The table lists 9 crystals of three elements with their density of states near the Fermi level and degree of spin polarisation near the Fermi level. All values were calculated with PBEsol in VASP.

| crystal | structure | DOS within 0.2 eV of the Fermi level (states/eV per atom) | degree of spin polarisation (%) |
|---|---|---|---|
| Sc2GaCo | P4/mmm | 0.5 | 12 |
| Fe2CoPd2 | I4mm | 0.8 | 65 |
| Ru4GeSn | P-6m2 | 1.4 | 28 |
| Mn2CrSe3 | Immm | 0.5 | 5 |
| Co3Ag3Sn2 | R-3m | 1.1 | 64 |
| Ti4NiRu5 | P4/mmm | 0.8 | 12 |
| Fe2NF | R3m | 0.7 | 59 |
| TiMoTe4 | P4/mmm | 1.1 | 2 |
| Co3Si2Ge | Cmmm | 0.8 | 48 |

The highest degree of spin polarisation near the Fermi level belongs to Fe2CoPd2, at 65 %. The lowest belongs to TiMoTe4, at 2 %. Across these crystals, the degree of spin polarisation near the Fermi level says little about the density of states near the Fermi level. The mean degree of spin polarisation near the Fermi level is 47 % for the 4 crystals that contain cobalt, and 21 % for the others.